Values of density of states near the Fermi level and work function in films that contain nickel

Calculations with vdW-DF-cx in SIESTA supplied the density of states near the Fermi level and work function of the 8 films that contain nickel shown in the table. All structures had been relaxed with PBEsol prior to the calculations reported here.

```
crystal         crystal structure    film  DOS within 0.2 eV of the Fermi level (states/eV per atom)  work function (eV)
FeNi(100)                  P4/nmm   4.9 Å                                                      1.373               4.136
NiMo(101)                  P4/mmm  12.8 Å                                                      1.004               4.719
BeNi(110)               CsCl type   7.3 Å                                                      0.475               5.170
Al3Ni(11-20)                 R-3m   7.0 Å                                                      0.506               4.062
Ni2AuSn(001)                 Cmcm   4.3 Å                                                      0.729               4.532
Al4Ni3(001)                  C2/m   4.5 Å                                                      0.583               4.229
Ni3Sn2Sb2(001)               C2/m  10.2 Å                                                      0.486               4.311
ZrNiGe2(100)               Pmn2_1   7.8 Å                                                      0.463               3.903
```

The work function ranges from 3.903 eV for ZrNiGe2(100) to 5.170 eV for BeNi(110). Knowing the work function of one of these crystals gives little indication of its density of states near the Fermi level.